Let me start with what is in the table: 6 crystals of space group Cmmm and their degree of spin polarisation near the Fermi level, maximum atomic spin moment, mean nearest-neighbour distance and density of states near the Fermi level, each value from a VASP 6.6.1 calculation with PBEsol.

| crystal | degree of spin polarisation (%) | max. spin moment of an atom (μB) | mean nearest-neighbour distance (Å) | DOS within 0.2 eV of the Fermi level (states/eV per atom) |
|---|---|---|---|---|
| Mn3Zn2Cd | 55.41 | 3.144 | 2.637 | 0.86 |
| Ti3CrC2N2 | 42.13 | 1.921 | 2.087 | 0.25 |
| BaCr3O4 | 59.11 | 3.201 | 2.061 | 0.71 |
| Co2NiPt3 | 54.42 | 1.851 | 2.596 | 1.09 |
| Fe2CoIr | 12.34 | 2.631 | 2.417 | 0.85 |
| MnCuF4 | 100.00 | 4.166 | 1.979 | 0.45 |

As a rough rule in this table, a larger maximum atomic spin moment goes along with a higher degree of spin polarisation near the Fermi level, with some exceptions. Take Fe2CoIr and Co2NiPt3, though. The maximum atomic spin moment of Fe2CoIr is larger, 2.631 μB to 1.851 μB, but its degree of spin polarisation near the Fermi level, at 12.34 %, is lower than the 54.42 % of Co2NiPt3. Nothing in the table has a maximum atomic spin moment above that of MnCuF4, 4.166 μB, or below that of Co2NiPt3, 1.851 μB.